VASP calculations at the PBEsol level were carried out for 15 films with (010) faces that contain oxygen, and the resulting electron affinity, ionisation energy and band gap are tabulated below. The crystal structures were relaxed beforehand with PBE.

\begin{tabular}{lrrrrr}
\hline
crystal & crystal structure & film & electron affinity (eV) & ionisation energy (eV) & band gap (eV) \\
\hline
Ge2N2O(010) & Cmc2\_1 & 8.8 Å & 5.10 & 6.631 & 1.532 \\
SnSiO4(010) & – & 10 Å, O at the surface & 5.86 & 7.061 & 1.200 \\
ZrHfO4(010) & Pmmn & 7.2 Å & 2.46 & 6.012 & 3.553 \\
GeSnO4(010) & Cmmm & 6.6 Å & 6.52 & 7.734 & 1.219 \\
HfSiO4(010) & Cmmm & 6.6 Å & 5.32 & 7.322 & 2.001 \\
ZnWO4(010) & P2/c & 11.6 Å & 4.40 & 7.269 & 2.872 \\
MgZnO2(010) & C2/m & 7.6 Å & 4.13 & 4.881 & 0.746 \\
HfO2(010) & Pca2\_1 & 15.1 Å & 3.54 & 7.092 & 3.547 \\
HfSnO4(010) & Cmmm & 6.9 Å & 5.06 & 7.581 & 2.524 \\
SnO2(010) & – & 12 Å, O at the surface & 6.43 & 7.296 & 0.867 \\
SiGeN2O(010) & Cc & 8.5 Å & 4.39 & 6.609 & 2.219 \\
ZrO2(010) & P2\_1/c & 10.5 Å & 1.54 & 3.662 & 2.119 \\
Si2N2O(010) & Cmc2\_1 & 5.5 Å & 3.91 & 6.416 & 2.510 \\
TaAlO4(010) & Pbcn & 17.1 Å & 3.83 & 7.008 & 3.174 \\
Li2PdO2(010) & Immm & 3.8 Å & 2.65 & 3.865 & 1.219 \\
\hline
\end{tabular}

Among the crystals listed, GeSnO4(010) has the highest ionisation energy, at 7.734 eV, and ZrO2(010) the lowest, at 3.662 eV. Crystals with a larger electron affinity tend to have a higher ionisation energy as well. An exception is formed by SiGeN2O(010) and HfO2(010): the electron affinity of SiGeN2O(010) (4.39 eV) is larger than that of HfO2(010) (3.54 eV), yet its ionisation energy (6.609 eV) is lower than that of HfO2(010) (7.092 eV).